This table holds volume per atom and density for 13 crystals that contain tin, all calculated in the unnamed code at the HISS level.

```
crystal        structure  volume per atom (Å³)  density (g/cm³)
NiCuAu2Sn4          C2/m                  19.8             10.4
LaSnO             P4/nmm                  23.2              6.5
MnRu5Sn6            C2/m                  19.5              9.0
MgAg2SnTe3S           Cc                  30.8              5.2
Au5Sn                R32                  18.3             16.7
La4SnPb3O4          I4mm                  23.9              7.9
Ag3Sn               Pmmn                  19.0              9.7
AuSn           NiAs type                  22.7             11.5
Sn2Se3S             Fmm2                  24.8              5.6
Co2Cu2AgAuSn2       Pmmm                  14.7             11.1
Cu4AuSn               C2                  14.5             10.9
SiSnP2             I-42d                  21.3              4.1
Sn2Pb3Se5           R-3m                  28.3              7.4
```

Density is highest for Au5Sn, at 16.7 g/cm³, and lowest for SiSnP2, at 4.1 g/cm³. Crystals with a higher density mostly have a smaller volume per atom. AuSn and Ag3Sn break the pattern. Density: 11.5 g/cm³ for AuSn, 9.7 g/cm³ for Ag3Sn. Volume per atom: 22.7 Å³ for AuSn, 19.0 Å³ for Ag3Sn, so the volume per atom of AuSn is larger. Why AuSn is denser than Ag3Sn even with its larger volume per atom: its atoms weigh 157.84 u on average, those of Ag3Sn only 110.58 u. As density is mean atomic mass over volume per atom, that accounts for it.